## Calculated energy above the bulk and band gap of sheets that contain zirconium

I used GPAW with PBE+D3(BJ) to calculate the energy above the bulk and band gap of 9 sheets that contain zirconium. The table collects the results.

```
crystal              form  energy above the bulk (J/m²)  band gap (eV)
ZrTiSn2Se8       2 layers                          0.43          0.000
ZrPtTeSe3    single layer                          0.46          0.000
ZrHfO4           2 layers                          0.37          4.374
ZrSn2Se6     single layer                          0.37          0.281
ZrMo3Te5Se3      2 layers                          0.64          0.000
ZrTiPTe2     single layer                          0.60          0.000
ZrHfSeS3     single layer                          0.40          0.814
Zr2HfS6          2 layers                          0.42          1.026
ZrPdWS6      single layer                          0.56          0.000
```

As a rule, the energy above the bulk falls as the band gap rises in this table, though not in every case. One deviation concerns Zr2HfS6 and ZrSn2Se6: with 1.026 eV against 0.281 eV, Zr2HfS6 has the larger band gap, yet its energy above the bulk, 0.42 J/m², is higher than the 0.37 J/m² of ZrSn2Se6. A mean energy above the bulk of 0.57 J/m² is found for the 3 crystals that contain tellurium, against 0.42 J/m² for the remaining ones.